### Summary of Debye temperature and Young's modulus in crystals that contain mercury

This table covers 18 crystals that contain mercury. Their Debye temperature and Young's modulus were calculated in UPET at the PET-MAD-S 1.6 level.

\begin{tabular}{lrrr}
\hline
crystal & structure & elastic Debye temperature (K) & Young's modulus (GPa) \\
\hline
Sr3CaHg2Sn2 & P-4m2 & 231.53 & 73.6 \\
Zn2Cd2HgS5 & R3m & 231.17 & 54.0 \\
Hg3SnTe2Se2 & Pmmm & 157.54 & 47.0 \\
Mg2ZnHgTe3S & Pmm2 & 194.97 & 44.2 \\
Cu2HgGeTe4 & Ama2 & 168.03 & 41.9 \\
ZnHg3TeSe2S & Pm & 160.05 & 41.5 \\
MgZnHg6Se2S6 & Cm & 169.87 & 40.6 \\
MgCdHg2S4 & Pmm2 & 187.05 & 40.4 \\
LaHg & CsCl type & 134.24 & 39.9 \\
Cd2HgSeS2 & I-4m2 & 171.58 & 37.9 \\
Hg4Se3S & Cm & 145.12 & 37.1 \\
Hg2SeS & P-4m2 & 146.07 & 36.5 \\
CdHg3Te3S & Pmm2 & 139.75 & 34.6 \\
Hg5Se4S & R3m & 139.17 & 34.5 \\
Cd2Hg5S7 & R3m & 152.82 & 33.5 \\
RbHgCl3 & cubic perovskite & 181.61 & 33.2 \\
LaZnHg2 & Heusler & 78.30 & 13.7 \\
Cs4Hg2TeS3 & Pm & 86.76 & 10.3 \\
\hline
\end{tabular}

On the whole, entries whose Young's modulus is higher also show a higher Debye temperature. LaHg runs against this trend: its Young's modulus is higher than that of RbHgCl3 (39.9 GPa against 33.2 GPa), yet its Debye temperature, at 134.24 K, is lower than the 181.61 K of RbHgCl3. The highest Young's modulus in the table belongs to Sr3CaHg2Sn2 (73.6 GPa), the lowest to Cs4Hg2TeS3 (10.3 GPa).